### Computed mean nearest-neighbour distance and Debye temperature, crystals that contain antimony

The table lists the mean nearest-neighbour distance and Debye temperature of 15 crystals that contain antimony, calculated with LDA in CP2K 2026.2.

| crystal | structure | mean nearest-neighbour distance (Å) | elastic Debye temperature (K) |
|---|---|---|---|
| Al4SbAsP2 | P-42m | 2.4188 | 415 |
| Ga5In3Sb8 | I-4m2 | 2.6654 | 229 |
| B4SbAsP2 | Pmm2 | 2.0099 | 738 |
| Al3Sb2P | Imm2 | 2.4539 | 347 |
| KHgSb | P6_3/mmc | 3.0606 | 170 |
| Al2SbAs | Pmn2_1 | 2.4869 | 338 |
| CsRbAgSbCl6 | F-43m | 2.8026 | 199 |
| B2SbAs | P-4m2 | 2.1228 | 567 |
| Ga3SbP2 | P3m1 | 2.3800 | 345 |
| ScSbTe2Se | R3m | 2.8386 | 240 |
| In4Sb3P | P-4m2 | 2.7112 | 218 |
| In2SbP | R-3m | 2.7952 | 230 |
| Al2GaSb2As | Cm | 2.5087 | 309 |
| ZnCdSn2Sb4 | I-4 | 2.6769 | 209 |
| Ga3InSb3As | Cm | 2.5607 | 257 |

Most crystals with a higher Debye temperature show a smaller mean nearest-neighbour distance. ScSbTe2Se departs from the tendency relative to ZnCdSn2Sb4: a higher Debye temperature (240 K against 209 K) with a larger mean nearest-neighbour distance (2.8386 Å against 2.6769 Å).